The table below collects the mean nearest-neighbour distance, formation energy and density for 14 crystals of space group R-3m, computed with PBEsol in the unnamed plane-wave code.

| crystal | mean nearest-neighbour distance (Å) | formation energy (eV/atom) | density (g/cm³) |
|---|---|---|---|
| MgTi | 2.8846 | 0.2026 | 3.227 |
| InAgSeS | 2.7140 | -0.3522 | 6.795 |
| ZrTiGe2 | 2.6066 | -0.6667 | 6.454 |
| Na4HgP2 | 2.6814 | -0.3482 | 3.248 |
| GaIn4N5 | 2.2708 | 0.1409 | 8.344 |
| Ta3Sb2 | 2.8510 | -0.0639 | 12.593 |
| Ca3Li3CdPb | 3.3011 | -0.1442 | 3.555 |
| CuW | 2.6758 | 0.4150 | 14.799 |
| Hf2Al4C5 | 2.0758 | -0.4254 | 6.773 |
| Ac4LiHgGe2 | 3.3294 | -0.4453 | 8.874 |
| Zn2SeS | 2.5525 | -0.4759 | 5.896 |
| InP3 | 2.3179 | -0.1039 | 4.407 |
| Al2PN | 2.2195 | -0.5123 | 3.476 |
| ErVC2 | 2.1765 | -0.2705 | 9.048 |

As for formation energy and mean nearest-neighbour distance, I can't see a clear link between them in these numbers. If we look down the mean nearest-neighbour distance column, Ac4LiHgGe2 has the largest mean nearest-neighbour distance, 3.3294 Å, while Hf2Al4C5 has the smallest mean nearest-neighbour distance, 2.0758 Å. So keep in mind that some of these crystals exist only on paper. Calculations of this kind cannot say whether all of them can be made.